**Lattice parameter c and lattice parameter b of crystals of space group Pm that contain phosphorus**

Listed below are 9 crystals of space group Pm that contain phosphorus. Their lattice parameter c and lattice parameter b were calculated in GPAW with LDA.

```
crystal	c (Å)	b (Å)
Al2Ga2AsP3	6.69	3.871
AlGa3As2P2	6.75	3.902
Al3InP4	6.75	3.902
Al3GaAs2P2	6.76	3.904
Al3SbAs3P	6.89	3.930
Al3InAs3P	6.94	4.004
Al4SbAs2P	8.07	4.031
Ga2In2As3P	8.19	4.070
GaIn3SbAs2P	8.47	4.212
```

Lattice parameter b ranges from 3.871 Å for Al2Ga2AsP3 to 4.212 Å for GaIn3SbAs2P.